Results for crystals of space group Cm: volume per atom and density

The table below lists the volume per atom and density of 13 crystals of space group Cm, calculated with PBEsol in VASP.

| crystal | volume per atom (Å³) | density (g/cm³) |
|---|---|---|
| AlGa2InSb4 | 30.207 | 5.3 |
| AlGa3Sb4 | 28.749 | 5.2 |
| RbKY2Cd2As4 | 26.371 | 5.2 |
| LiVSeS | 15.853 | 4.4 |
| TaNb2CoRu8 | 14.019 | 12.2 |
| KAgCl2 | 31.811 | 2.8 |
| Mn2TeSe | 25.438 | 5.2 |
| Al2Ga3InAs6 | 23.638 | 4.8 |
| NaLi3Ge8N12 | 11.422 | 4.8 |
| SiGe2Sn3N8 | 11.305 | 6.7 |
| Ge3SnSe4 | 22.955 | 5.9 |
| Al4Ga4AsN7 | 12.103 | 4.8 |
| Ta5NbAs2P4 | 16.006 | 11.0 |

No clear trend connects the volume per atom with the density among these crystals. The mean atomic mass in u, divided by the volume per atom in Å³ and multiplied by 1.6605, gives the density in g/cm³. Of all entries, TaNb2CoRu8 shows the highest density and KAgCl2 the lowest, with values of 12.2 g/cm³ and 2.8 g/cm³. Although the volume per atom of LiVSeS (15.853 Å³) is close to that of Ta5NbAs2P4 (16.006 Å³), their density differs clearly: 4.4 g/cm³ against 11.0 g/cm³.

Calculations of this kind do not show whether all of these crystals can be made, and some of them exist only on paper.